# Mean nearest-neighbour distance and Fermi velocity of crystals that contain nickel

For 11 crystals that contain nickel, mean nearest-neighbour distance and Fermi velocity were calculated with WC, using Quantum ESPRESSO. The results are collected below.

| crystal | mean nearest-neighbour distance (Å) | mean Fermi velocity (×10⁵ m/s) |
|---|---|---|
| AlNi3 (Cu3Au type) | 2.49 | 2.407 |
| AlCoNiIr (F-43m) | 2.51 | 2.532 |
| Ni2Pt (CdI2 type) | 2.49 | 2.879 |
| LaNiC2 (Amm2) | 1.87 | 2.898 |
| NiIrRu2 (P3m1) | 2.57 | 3.951 |
| MnNi2Sn (Heusler) | 2.59 | 4.587 |
| NiCu2Ag (P-3m1) | 2.51 | 5.361 |
| NiTe2 (CdI2 type) | 2.58 | 5.932 |
| Ni2AgSn (Heusler) | 2.64 | 6.303 |
| MgNi2Sn (Heusler) | 2.65 | 6.554 |
| MnNiSb (half-Heusler) | 2.52 | 8.106 |

No crystal in the table exceeds the mean nearest-neighbour distance of MgNi2Sn, 2.65 Å, and none falls below that of LaNiC2, 1.87 Å. A larger mean nearest-neighbour distance tends to come with a higher Fermi velocity. The trend does not always hold. MnNi2Sn has a larger mean nearest-neighbour distance than MnNiSb (2.59 Å against 2.52 Å), yet its Fermi velocity is lower: 4.587 ×10⁵ m/s compared with 8.106 ×10⁵ m/s. AlCoNiIr and LaNiC2 also run against the trend. The mean nearest-neighbour distance of AlCoNiIr is larger (2.51 Å against 1.87 Å), but the Fermi velocity of AlCoNiIr, 2.532 ×10⁵ m/s, is lower than the 2.898 ×10⁵ m/s found for LaNiC2. With mean nearest-neighbour distances of 2.49 Å and 2.51 Å, Ni2Pt and NiCu2Ag are close in mean nearest-neighbour distance. Their Fermi velocities, 2.879 ×10⁵ m/s and 5.361 ×10⁵ m/s, differ clearly.